I calculated the distance to the site's neighbours and density of states near the Fermi level of 10 point defects in crystals that contain tin with PBEsol, running the unnamed code, and set out the values in the table below.

```
crystal     crystal structure                                           defect  mean distance to neighbours (Å)  DOS within 0.4 eV of the Fermi level (states/eV per atom)
CoSn2                  I4/mcm                       Bi-doped, cell of 24 atoms                             3.16                                                        0.6
Zr2Hf3Sn                 Pmm2                       Na-doped, cell of 24 atoms                             3.14                                                        0.9
ZrTiSnSe6                   –                                   8.33% I, sheet                             3.01                                                        0.2
AuSn                NiAs type                                          12.5% Y                             2.94                                                        0.4
CuAg5Sn2                   Pm  20% Au, +0.8% biaxial strain in the (001) plane                             2.92                                                        0.3
NiCuPd4Sn2               Pmmm                                           25% Pt                             2.77                                                        0.4
CdSnSb2                   R3m                       Al-doped, cell of 28 atoms                             2.72                                                        0.2
Si2Sn                    C2/m                                           25% As                             2.62                                                        0.3
SiGe3Sn2                 P3m1                       As-doped, cell of 24 atoms                             2.61                                                        0.2
Si5Sn                   P-3m1                                           2.5% P                             2.38                                                        0.1
```

Looking down the table, I see that the crystals with a larger distance to the site's neighbours mostly show a higher density of states near the Fermi level too. I note an exception in ZrTiSnSe6 with 8.33% I and NiCuPd4Sn2 with 25% Pt. Although ZrTiSnSe6 with 8.33% I has a larger distance to the site's neighbours (3.01 Å) than NiCuPd4Sn2 with 25% Pt (2.77 Å), its density of states near the Fermi level of 0.2 states/eV per atom is lower than the 0.4 states/eV per atom found for NiCuPd4Sn2 with 25% Pt. I have separated the 3 crystals that contain silicon from the rest. Their mean density of states near the Fermi level is 0.2 states/eV per atom, against 0.4 states/eV per atom for the others. Of the crystals in the table, Na-doped Zr2Hf3Sn has the highest density of states near the Fermi level, 0.9 states/eV per atom, and Si5Sn with 2.5% P the lowest, 0.1 states/eV per atom.